Calculated change in volume per atom and distance to the site's neighbours for point defects in crystals that contain nitrogen

For 8 point defects in crystals that contain nitrogen, the table gives change in volume per atom and distance to the site's neighbours. Everything in it was computed with HSE06 in the unnamed code.

| crystal | crystal structure | defect | change in volume (%) | mean distance to neighbours (Å) |
|---|---|---|---|---|
| TiN | rock salt | Gd-doped, cell of 32 atoms | 3.98 | 2.255 |
| ZrN | rock salt | In-doped, cell of 32 atoms | 0.48 | 2.284 |
| MoN | P6_3/mmc | 25% Zn | -0.12 | 2.186 |
| NbN | NiAs type | Se-doped, cell of 36 atoms | 3.76 | 2.392 |
| ZrHfN2 | P-6m2 | W-doped, cell of 36 atoms | -1.14 | 2.210 |
| Zr3SiGe2N8 | Imm2 | Nb-doped, cell of 28 atoms | -0.85 | 2.134 |
| Hf2TiN3 | P2_1/m | 25% Zr | 0.35 | 2.264 |
| Al3AsN2 | I-4m2 | 20% Se, −0.75% biaxial strain in the (001) plane | 1.00 | 2.393 |

Al3AsN2 with 20% Se has the largest distance to the site's neighbours in the table (2.393 Å), and Nb-doped Zr3SiGe2N8 has the smallest distance to the site's neighbours (2.134 Å). Crystals with a larger distance to the site's neighbours mostly have a larger change in volume per atom as well, though not in every case. In-doped ZrN and Gd-doped TiN go against it. The distance to the site's neighbours of In-doped ZrN is larger than that of Gd-doped TiN (2.284 Å and 2.255 Å), but the change in volume per atom of In-doped ZrN is smaller: 0.48 % compared with 3.98 %. Taking the 3 crystals that contain zirconium as one group, their mean distance to the site's neighbours is 2.209 Å, while the other crystals average 2.298 Å.